**Calculated formation energy, volume per atom and effective hole mass for crystals that contain molybdenum**

Using VASP at the rev-vdW-DF2 level, we calculated the formation energy, volume per atom and effective hole mass of 9 crystals that contain molybdenum. The values are listed below.

```
crystal     structure  formation energy (eV/atom)  volume per atom (Å³)  hole mass (mₑ)
W2MoSe2S4          Cm                      −0.859                18.815            0.80
Mo4Te2SeS5         Cm                      −0.775                20.234            1.11
W3MoSe8         P-6m2                      −0.584                20.587            0.95
Mo4TeSe7           Cm                      −0.622                21.126            1.11
Mo2TeSe3         P3m1                      −0.556                21.622            1.26
WMoTeSe3         P3m1                      −0.490                21.706            1.17
WMo3Te6Se2       P3m1                      −0.291                24.072            1.70
WMo3Te6Se2         Cm                      −0.303                24.274            1.99
Mo4Te7Se           Pm                      −0.301                24.771            2.03
```

The highest formation energy here is that of WMo3Te6Se2 (P3m1), −0.291 eV/atom, and the lowest is found for W2MoSe2S4, −0.859 eV/atom. The volume per atom and the formation energy broadly move together. A crystal with a larger volume per atom will usually have a higher formation energy, though not always. Compare Mo4TeSe7 with W3MoSe8: Mo4TeSe7 has the larger volume per atom (21.126 Å³ against 20.587 Å³) but the lower formation energy (−0.622 eV/atom against −0.584 eV/atom).